For 12 films with (110) faces we list here the work function and density of states near the Fermi level, which were obtained from calculations with PBEsol, carried out in Quantum ESPRESSO 7.5. All structures had first been relaxed with PBE, and the present calculations were carried out on these relaxed structures.

```
crystal	crystal structure	film	work function (eV)	DOS within 0.2 eV of the Fermi level (states/eV per atom)
Ni2AuPt(110)	–	8 Å, Au at the surface	5.2	1.47
NiPtRu2(110)	P4mm	7.6 Å	5.2	1.36
CoPt(110)	P4/mmm	11.4 Å	5.2	1.31
IrTe2(110)	C2/m	9.3 Å	5.0	0.55
InP(110)	rock salt	5.9 Å	4.7	0.69
Al2CoNi(110)	Pmm2	8.7 Å	4.6	0.88
Nb(110)	bcc	9.4 Å	4.6	1.35
Nb3Ni2(110)	–	12 Å, Ni at the surface	4.2	1.27
TaC(110)	rock salt	7.9 Å	4.1	0.48
In(110)	bcc	10.8 Å	3.8	0.53
NaBi(110)	P4/mmm	9.7 Å	3.2	0.45
Li3Y2Ag5(110)	–	11 Å, Y at the surface	3.0	0.69
```

The density of states near the Fermi level broadly follows the work function, so that crystals whose work function is larger tend to have a density of states near the Fermi level that is higher too. Compare IrTe2(110) and Nb3Ni2(110). Although the work function of IrTe2(110) is larger (5.0 eV against 4.2 eV), its density of states near the Fermi level (0.55 states/eV per atom) is lower than the 1.27 states/eV per atom of Nb3Ni2(110). Among these crystals the density of states near the Fermi level is highest for Ni2AuPt(110), at 1.47 states/eV per atom, and lowest for NaBi(110), at 0.45 states/eV per atom. The 3 crystals that contain platinum have a mean density of states near the Fermi level of 1.38 states/eV per atom, whereas the others average 0.77 states/eV per atom.